### Calculated distance to the site's neighbours and change in volume per atom across point defects in crystals that contain antimony

Using VASP with PBE+D3(BJ), we calculated the distance to the site's neighbours and change in volume per atom of 17 point defects in crystals that contain antimony, and the results are collected in the table.

```
crystal,crystal structure,defect,mean distance to neighbours (Å),change in volume (%)
YBi2SbS6,Cm,16.7% Br,3.21,5.77
SbSI,Pnma,"Pb-doped, cell of 24 atoms",2.90,0.43
BiSb3Te3S3,R3m,"Pb-doped, cell of 30 atoms",2.95,0.39
BiSb3Te4Se2,Cm,"Pb-doped, cell of 30 atoms",3.16,0.26
Sb4Te5S,P1,"Br-doped, cell of 30 atoms",3.04,0.21
InSb3Te3Se3,R3m,8.33% Sn,2.97,-0.30
Sb2Te3,R-3m,"8.33% Bi, +3% biaxial strain in the (0001) plane",3.10,-0.31
SbSeI,Pnma,12.5% Mg,2.77,-0.40
Sb2S3,R-3m,"As-doped, −0.5% biaxial strain in the (0001) plane, cell of 35 atoms",2.84,-0.50
NbSbS4,P-6m2,"W-doped, cell of 24 atoms",2.44,-0.75
ScSbTe2Se,R3m,25% Cl,2.71,-1.05
BiSbS3,Cm,"Pb-doped, cell of 30 atoms",2.76,-1.16
Sb6Te8Se,Cm,4.17% As,2.96,-1.59
BiSbTe3,R-3m,"As-doped, cell of 30 atoms",2.78,-1.97
BiSbTe2,P3m1,"Mo-doped, cell of 36 atoms",2.78,-2.00
BiSb5Te6,P3m1,20% Ge,2.74,-2.30
Sb2Te2S,R3m,12.5% As,2.75,-3.05
```

Crystals with a larger change in volume per atom mostly have a larger distance to the site's neighbours as well, though not without exceptions. Pb-doped SbSI and Sb2Te3 with 8.33% Bi run against this tendency: Pb-doped SbSI has the larger change in volume per atom of the two (0.43 % against -0.31 %), yet its distance to the site's neighbours is smaller (2.90 Å against 3.10 Å).